**Results for films with (11-20) faces: mean nearest-neighbour distance and surface energy**

For 11 films with (11-20) faces, the mean nearest-neighbour distance and surface energy were calculated with PET-OMAD-S in UPET. The results are given in the following table.

```
crystal	crystal structure	film	mean nearest-neighbour distance (Å)	surface energy (J/m²)
Pb2SeS(11-20)	R-3m	8.5 Å	2.767	0.34
WN(11-20)	WC type	11.4 Å	2.129	1.86
MoN(11-20)	WC type	8.6 Å	2.096	2.08
SrMgCuSb2(11-20)	P3m1	6.7 Å	2.732	0.46
GeS(11-20)	R3m	9.4 Å	2.390	0.45
Ga2AsP(11-20)	P3m1	7.9 Å	2.352	0.67
Al2Ga2InSb5(11-20)	R3m	6.6 Å	2.665	0.53
BaSn5(11-20)	P6/mmm	10.7 Å	3.095	0.38
NbMoN2(11-20)	P-6m2	7.4 Å	2.075	1.93
Pb3TeSeS(11-20)	P3m1	8.9 Å	2.830	0.32
Al3Ga2SbAs4(11-20)	R3m	6.1 Å	2.468	0.68
```

As a rule, though not without exceptions, the crystals with the higher surface energy are those with the smaller mean nearest-neighbour distance. The tendency is not followed by Al2Ga2InSb5(11-20) and GeS(11-20). Here Al2Ga2InSb5(11-20) has the higher surface energy, 0.53 J/m² compared with 0.45 J/m², while its mean nearest-neighbour distance of 2.665 Å is larger than the value of 2.390 Å for GeS(11-20). The largest mean nearest-neighbour distance in the table belongs to BaSn5(11-20) (3.095 Å). The smallest belongs to NbMoN2(11-20) (2.075 Å).